**Table: substitution energy and density of states near the Fermi level of tungsten-doped crystals**

We ran r2SCAN calculations in GPAW 26.7.0 for 10 tungsten-doped crystals. The table gives the resulting substitution energy and density of states near the Fermi level for each of them.

```
crystal,crystal structure,defect,substitution energy (eV),DOS within 0.4 eV of the Fermi level (states/eV per atom)
TaNbMo2P4,Amm2,"W-doped, cell of 24 atoms",0.42,0.41
HfTiN2,P4/mmm,"W-doped, cell of 32 atoms",3.82,0.40
TiTaSi4,Amm2,"W-doped, cell of 30 atoms",2.12,0.38
TiTa2MoC2,P3m1,"W-doped, cell of 24 atoms",0.59,0.36
ZrHfTiN3,P3m1,"W-doped, cell of 24 atoms",3.64,0.33
TaNb2C3,P-3m1,"W-doped, cell of 24 atoms",1.80,0.33
TiSi2,Cmcm,"W-doped, cell of 30 atoms",1.97,0.31
TiMoN2,P-6,"W-doped, cell of 36 atoms",0.09,0.29
Nb3B2,P4/mbm,"W-doped, cell of 30 atoms",0.55,0.28
ZrAl3,I4/mmm,"W-doped, cell of 32 atoms",2.18,0.28
```

If you sort the crystals by density of states near the Fermi level, the substitution energy does not rise or fall in any clear pattern. The defect energies are for neutral defects, with atoms exchanged with the pure elements.